# Effective hole mass, effective electron mass and band gap for a set of crystals of space group P2

The following 11 crystals of space group P2 were calculated with PBEsol in VASP 6.6.1, and the table gives their effective hole mass, effective electron mass and band gap.

\begin{tabular}{lrrr}
\hline
crystal & hole mass (mₑ) & electron mass (mₑ) & band gap (eV) \\
\hline
Zn2TeSe & 0.114 & 0.06 & 0.42 \\
Al8As5P3 & 0.276 & 0.30 & 1.27 \\
GaInHgS4 & 0.365 & 0.17 & 1.30 \\
ZnHgS2 & 0.761 & 0.13 & 0.34 \\
La4Cu2AgAuSe8 & 0.845 & 0.39 & 0.95 \\
Si3SnO8 & 1.296 & 0.36 & 3.71 \\
YTaNbInO8 & 1.844 & 1.86 & 3.38 \\
TaNbIn2O8 & 1.978 & 1.14 & 3.35 \\
LuScNb2O8 & 2.309 & 1.98 & 3.55 \\
HfSn3O8 & 2.422 & 0.27 & 2.23 \\
AuBiTe2O8 & 2.474 & 0.71 & 0.93 \\
\hline
\end{tabular}

At the upper end of the effective hole mass range is AuBiTe2O8 with 2.474 mₑ. At the lower end is Zn2TeSe with 0.114 mₑ. Crystals with a larger effective electron mass tend to have a larger effective hole mass as well, though not in every case. The tendency does not hold for La4Cu2AgAuSe8 compared with HfSn3O8. With a larger effective electron mass (0.39 mₑ, against 0.27 mₑ for HfSn3O8), La4Cu2AgAuSe8 has a smaller effective hole mass, 0.845 mₑ against 2.422 mₑ. A further exception is Al8As5P3. Its effective electron mass is larger than that of ZnHgS2 (0.30 mₑ against 0.13 mₑ), yet its effective hole mass is smaller (0.276 mₑ against 0.761 mₑ). A mean effective hole mass of 2.054 mₑ is found for the 6 crystals that contain oxygen, and one of 0.472 mₑ for the rest.